**Crystals of four elements: effective hole mass and minimum direct gap**

This table covers 12 crystals of four elements. It shows effective hole mass and minimum direct gap. These were computed with GLLB-SC, using GPAW 26.7.0. The structures used here come from an earlier relaxation with PBE+D3(BJ).

| crystal | hole mass (mₑ) | minimum direct gap (eV) |
|---|---|---|
| Ca2SnPbF8 (P4mm) | 2.1 | 5.54 |
| Ba2SnPbF8 (P4mm) | 1.7 | 5.64 |
| WMoTeSe3 (Pmc2_1) | 1.0 | 1.39 |
| WMo3Se5S3 (P3m1) | 1.0 | 1.60 |
| WMoTeS3 (Pmn2_1) | 0.9 | 1.58 |
| BiSbS2I2 (Pmn2_1) | 0.6 | 2.83 |
| ZrHfSnSe6 (P3m1) | 0.5 | 1.45 |
| HfSnSe2S2 (P3m1) | 0.4 | 2.02 |
| PtSnSe2S2 (C2/m) | 0.4 | 1.18 |
| ZnPbSeS (P3m1) | 0.4 | 0.63 |
| GaInSeS (P3m1) | 0.3 | 1.45 |
| TiSnSe2S2 (P3m1) | 0.3 | 0.79 |

Sort the crystals by effective hole mass. The minimum direct gap then mostly rises along the list. So a larger effective hole mass tends to go with a larger minimum direct gap. WMoTeSe3 and HfSnSe2S2 are one exception. The effective hole mass of WMoTeSe3 is larger (1.0 mₑ against 0.4 mₑ). But its minimum direct gap is smaller (1.39 eV against 2.02 eV). 3 crystals here contain lead. Their mean effective hole mass is 1.4 mₑ. For the others, it is 0.6 mₑ.